### Band gaps for a set of crystals that contain strontium

Given: the band gaps of 10 crystals that contain strontium, as calculated with PBE+D3(BJ) in Quantum ESPRESSO. Unlike the other columns, the mean atomic mass comes from the formula, not from the calculations.

```
crystal,band gap (eV),mean atomic mass (u)
SrPbAsI (Pmm2),0.197,124
SrCdAsI (Pmm2),0.908,100
SrCdAsBr (Pmm2),0.000,89
SrBi2O4 (C2/m),2.448,81
Sr2CuBr2O2 (I4/mmm),0.000,62
SrSi (Cmcm),0.000,58
SrSi2 (P4_132),0.000,48
Sr3Ga2Cl2O5 (I4/mmm),1.788,46
SrO10 (P4/mcc),0.000,23
SrH4O3 (Pmc2_1),4.506,17
```

The band gap gives no clear guide to the mean atomic mass here.

Calculations of this kind do not establish that all these crystals can be made, and some are known only on paper.